**Table of outward shift of the neighbours and defect formation energy for oxygen vacancies in crystals that contain oxygen**

This memo reports outward shift of the neighbours and defect formation energy for 8 oxygen vacancies in crystals that contain oxygen. All values come from r2SCAN calculations in GPAW.

| crystal | crystal structure | defect | mean outward shift of neighbours (Å) | defect formation energy (eV) |
|---|---|---|---|---|
| Si2GeSnO8 | C2 | O vacancy (site 3 of 4), cell of 23 atoms | -0.3 | 4.123 |
| SiO2 | P2_13 | O vacancy (site 1 of 2), cell of 23 atoms | -0.3 | 1.095 |
| ZnCdO2 | P3m1 | O vacancy (next to 3 Cd and 1 Zn), cell of 35 atoms | -0.2 | 2.179 |
| SiGeSn2O8 | I-4 | O vacancy (next to 1 Ge), cell of 23 atoms | -0.3 | 3.741 |
| BaO | rock salt | O vacancy, cell of 31 atoms | 0.1 | 0.685 |
| Si3GeO8 | Cmmm | O vacancy (site 1 of 3), cell of 23 atoms | -0.1 | 5.644 |
| Ta2O5 | Pbam | O vacancy (site 3 of 3), cell of 27 atoms | -0.3 | 6.524 |
| Au2O | Pn-3m | O vacancy, cell of 23 atoms | -0.4 | 0.253 |

The O vacancy in Ta2O5 has the highest defect formation energy in the table, at 6.524 eV, and the O vacancy in Au2O the lowest, at 0.253 eV. The table shows no clear relation between the outward shift of the neighbours and the defect formation energy. Averaged over the 3 crystals that contain germanium, the defect formation energy is 4.503 eV. The other crystals average 2.147 eV. Each defect is neutral, and its energy counts atoms as exchanged with the pure elements.